Crystals of two elements: calculated band gaps

Consider the 11 crystals of two elements in the table below, whose band gaps have been obtained from evGW0@r2SCAN calculations run in VASP. We start from structures that had already been relaxed with r2SCAN+D3(BJ). Unlike the other columns, the mean atomic mass needs no calculation of this kind, since it follows from the formula.

```
crystal  structure  band gap (eV)  mean atomic mass (u)
SeO2          Aea2           3.66                 36.99
AuCl3       P2_1/c           3.53                 75.83
RuO4          C2/c           5.19                 33.01
HfS2     CdI2 type           2.17                 80.87
Te2C          Pbcn           2.08                 89.07
SO2           Aea2           6.77                 21.35
Te2C        rutile           2.50                 89.07
Se2C        rutile           4.61                 56.65
MoF6          Pnma           8.19                 29.99
GaSe        P6_3mc           2.12                 74.35
CS2         rutile           5.83                 25.38
```

The band gap ranges from 2.08 eV for Te2C (Pbcn) up to 8.19 eV for MoF6. Broadly speaking, the crystals with a higher mean atomic mass are those with a smaller band gap, though the link is a tendency rather than a rule. Te2C (rutile) and GaSe go against this tendency. Te2C (rutile) has the higher mean atomic mass (89.07 u against 74.35 u), yet its band gap is larger: 2.50 eV against 2.12 eV.